Work function and density of states near the Fermi level for films with (110) faces

This table holds work function and density of states near the Fermi level of 15 films with (110) faces. None of it is measured. I calculated everything with LDA in GPAW.

```json
[
  {"crystal": "ZrHfC2(110)", "crystal structure": "P4/mmm", "film": "11.5 Å", "work function (eV)": 4.39, "DOS within 0.2 eV of the Fermi level (states/eV per atom)": 0.193},
  {"crystal": "LiAl(110)", "crystal structure": "–", "film": "11 Å, Li at the surface", "work function (eV)": 4.18, "DOS within 0.2 eV of the Fermi level (states/eV per atom)": 0.238},
  {"crystal": "B5Sb2P3(110)", "crystal structure": "–", "film": "8 Å, Sb at the surface", "work function (eV)": 4.41, "DOS within 0.2 eV of the Fermi level (states/eV per atom)": 0.255},
  {"crystal": "Co2NiSi6(110)", "crystal structure": "Immm", "film": "6.1 Å", "work function (eV)": 5.21, "DOS within 0.2 eV of the Fermi level (states/eV per atom)": 0.315},
  {"crystal": "Hf7Ta2C9(110)", "crystal structure": "–", "film": "14 Å, Ta at the surface", "work function (eV)": 4.72, "DOS within 0.2 eV of the Fermi level (states/eV per atom)": 0.320},
  {"crystal": "ZrN(110)", "crystal structure": "rock salt", "film": "8.0 Å", "work function (eV)": 3.24, "DOS within 0.2 eV of the Fermi level (states/eV per atom)": 0.526},
  {"crystal": "Ti2IrRu(110)", "crystal structure": "–", "film": "9 Å, Ir at the surface", "work function (eV)": 4.79, "DOS within 0.2 eV of the Fermi level (states/eV per atom)": 0.542},
  {"crystal": "MoSiGe(110)", "crystal structure": "I4mm", "film": "9.1 Å", "work function (eV)": 4.51, "DOS within 0.2 eV of the Fermi level (states/eV per atom)": 0.549},
  {"crystal": "InIrBi(110)", "crystal structure": "half-Heusler", "film": "11.4 Å", "work function (eV)": 4.63, "DOS within 0.2 eV of the Fermi level (states/eV per atom)": 0.551},
  {"crystal": "MnZn2Ni(110)", "crystal structure": "P4/mmm", "film": "5.6 Å", "work function (eV)": 4.77, "DOS within 0.2 eV of the Fermi level (states/eV per atom)": 0.605},
  {"crystal": "TaMo4(110)", "crystal structure": "I4/m", "film": "14.9 Å", "work function (eV)": 4.12, "DOS within 0.2 eV of the Fermi level (states/eV per atom)": 0.605},
  {"crystal": "TiMoSi4(110)", "crystal structure": "F222", "film": "4.0 Å", "work function (eV)": 4.52, "DOS within 0.2 eV of the Fermi level (states/eV per atom)": 0.613},
  {"crystal": "Ti2RhRu(110)", "crystal structure": "–", "film": "9 Å, Rh at the surface", "work function (eV)": 4.73, "DOS within 0.2 eV of the Fermi level (states/eV per atom)": 0.646},
  {"crystal": "Ti2NiRu(110)", "crystal structure": "–", "film": "9 Å, Ni at the surface", "work function (eV)": 4.25, "DOS within 0.2 eV of the Fermi level (states/eV per atom)": 0.703},
  {"crystal": "WMo(110)", "crystal structure": "–", "film": "9 Å, W at the surface", "work function (eV)": 5.10, "DOS within 0.2 eV of the Fermi level (states/eV per atom)": 0.732}
]
```

I find no clear relation between the density of states near the Fermi level and the work function in this table. 4 crystals contain titanium. Their density of states near the Fermi level averages 0.626 states/eV per atom, against 0.444 states/eV per atom for the remaining ones.